Elastic constant C11 and Poisson's ratio of crystals of space group Pm-3m

This table covers 11 crystals of space group Pm-3m. It gives their elastic constant C11 and Poisson's ratio, calculated with PBE. The program was VASP.

```
crystal,C11 (GPa),Poisson's ratio
YB6,460.2,0.29
Zr3NbN4,579.2,0.26
NbO,532.1,0.24
YIn3N4,255.5,0.24
Na8SeS3,51.1,0.24
Ca3GeN,98.2,0.22
CeB6,482.6,0.22
Zr4C3N,482.8,0.20
Ti4C3N,531.5,0.20
Hf4C3N,533.4,0.19
Ca3SnO,106.8,0.17
```

No consistent relation between the elastic constant C11 and the Poisson's ratio appears in this set. Same elastic constant C11, nearly: 532.1 GPa for NbO, 533.4 GPa for Hf4C3N. The Poisson's ratio, however, is 0.24 and 0.19. The elastic constant C11 is highest for Zr3NbN4, 579.2 GPa, and lowest for Na8SeS3, 51.1 GPa.